Point defects in crystals that contain iron: maximum gap near the Fermi level and maximum atomic spin moment

Listed are 7 point defects in crystals that contain iron together with their maximum gap near the Fermi level and maximum atomic spin moment. The values were calculated in the unnamed code with r2SCAN+rVV10. The crystal structures had been relaxed with r2SCAN before these calculations were performed.

```json
[
  {"crystal": "CsFeS2", "crystal structure": "Immm", "defect": "N-doped, cell of 32 atoms", "max. gap near the Fermi level (eV)": 0.638, "max. spin moment of an atom (μB)": 3.3},
  {"crystal": "KFeSe2", "crystal structure": "C2/c", "defect": "Ni-doped, cell of 32 atoms", "max. gap near the Fermi level (eV)": 0.618, "max. spin moment of an atom (μB)": 3.3},
  {"crystal": "FeS2", "crystal structure": "Pnnm", "defect": "Fe vacancy, cell of 47 atoms", "max. gap near the Fermi level (eV)": 0.561, "max. spin moment of an atom (μB)": 0.6},
  {"crystal": "CrFeO3", "crystal structure": "R-3", "defect": "Cd-doped, cell of 40 atoms", "max. gap near the Fermi level (eV)": 0.780, "max. spin moment of an atom (μB)": 3.8},
  {"crystal": "LiLa2FeO6", "crystal structure": "R-3", "defect": "Fe vacancy, cell of 39 atoms", "max. gap near the Fermi level (eV)": 0.667, "max. spin moment of an atom (μB)": 2.4},
  {"crystal": "BiFeO3", "crystal structure": "R3c", "defect": "O vacancy, cell of 39 atoms", "max. gap near the Fermi level (eV)": 0.841, "max. spin moment of an atom (μB)": 3.7},
  {"crystal": "FePS", "crystal structure": "P2_1/c", "defect": "Mn-doped, cell of 36 atoms", "max. gap near the Fermi level (eV)": 0.436, "max. spin moment of an atom (μB)": 1.4}
]
```

A tendency can be seen for the maximum atomic spin moment to be larger in those crystals whose maximum gap near the Fermi level is larger. One departure from this pattern concerns the Fe vacancy in LiLa2FeO6 and Ni-doped KFeSe2. The maximum gap near the Fermi level of the Fe vacancy in LiLa2FeO6 is larger (0.667 eV against 0.618 eV), while its maximum atomic spin moment is smaller (2.4 μB against 3.3 μB).